### Elastic constant C33, elastic constant C13, elastic constant C11 and density of crystals that contain silicon

For 13 crystals that contain silicon we calculated the elastic constant C33, elastic constant C13, elastic constant C11 and density with PET-MAD-S 1.6 in UPET, and the results are gathered in the table below.

| crystal | C33 (GPa) | C13 (GPa) | C11 (GPa) | density (g/cm³) |
|---|---|---|---|---|
| HfTaSiC (R3m) | 263 | 153.14 | 274.11 | 11.390 |
| Ti3SiB2 (P6_3/mmc) | 213 | 127.65 | 206.47 | 4.073 |
| Si4SnC5 (I-4m2) | 333 | 122.36 | 440.68 | 4.247 |
| V2SiC (R-3m) | 383 | 122.20 | 289.93 | 5.186 |
| Pd5SiSn (R3m) | 110 | 115.56 | 157.57 | 9.713 |
| Pt4Si3Ge3 (P-6m2) | 250 | 103.38 | 173.08 | 10.650 |
| NbSi3C4 (R3m) | 469 | 92.65 | 413.64 | 4.152 |
| Cd2SiGeN4 (P3m1) | 346 | 87.71 | 190.23 | 6.167 |
| TiTa2Si2 (P4/mbm) | 335 | 86.69 | 337.84 | 10.119 |
| Li2WSiO6 (P4/m) | 474 | 79.66 | 328.62 | 5.657 |
| YInMoSiS8 (I-4m2) | 137 | 47.32 | 64.94 | 3.320 |
| HfSi2SnC2 (P3m1) | 306 | 43.93 | 284.07 | 6.945 |
| SiSn2Pb5 (P3m1) | 65 | 23.49 | 55.60 | 7.273 |

No clear trend links the elastic constant C33 to the density in the data shown here.